Minimum direct gap, surface energy and ionisation energy of films with (11-20) faces

Calculated values of the minimum direct gap, surface energy and ionisation energy for 11 films with (11-20) faces are summarized below. The calculations used PBE as implemented in GPAW.

```
crystal	crystal structure	film	minimum direct gap (eV)	surface energy (J/m²)	ionisation energy (eV)
TaGaC2(11-20)	R3m	6.9 Å	0.7	1.89	4.22
Al2CS(11-20)	P3m1	6.9 Å	1.6	1.08	4.90
InCuO2(11-20)	P6_3/mmc	6.7 Å	0.3	0.77	4.76
CaHfPN(11-20)	R3m	3.5 Å	1.9	0.73	4.58
MgZn2HgO4(11-20)	P3m1	6.7 Å	1.0	0.65	5.72
AlInSbP(11-20)	R3m	6.5 Å	0.6	0.57	5.07
YBiO3(11-20)	P3m1	5.6 Å	2.4	0.56	4.22
BeSe(11-20)	wurtzite	7.3 Å	3.2	0.43	6.19
RbYS2(11-20)	R-3m	4.1 Å	3.0	0.41	5.18
ZnCdSeS(11-20)	P3m1	6.1 Å	2.0	0.23	5.93
Cd2TeS(11-20)	R3m	4.4 Å	2.0	0.16	5.70
```

Among these crystals, TaGaC2(11-20) has the highest surface energy, 1.89 J/m², and Cd2TeS(11-20) the lowest, 0.16 J/m². In general, the surface energy is lower where the minimum direct gap is larger, with some exceptions. An example that departs from the trend is Al2CS(11-20). Its minimum direct gap of 1.6 eV lies above the 0.6 eV of AlInSbP(11-20), yet its surface energy is higher: 1.08 J/m² against 0.57 J/m².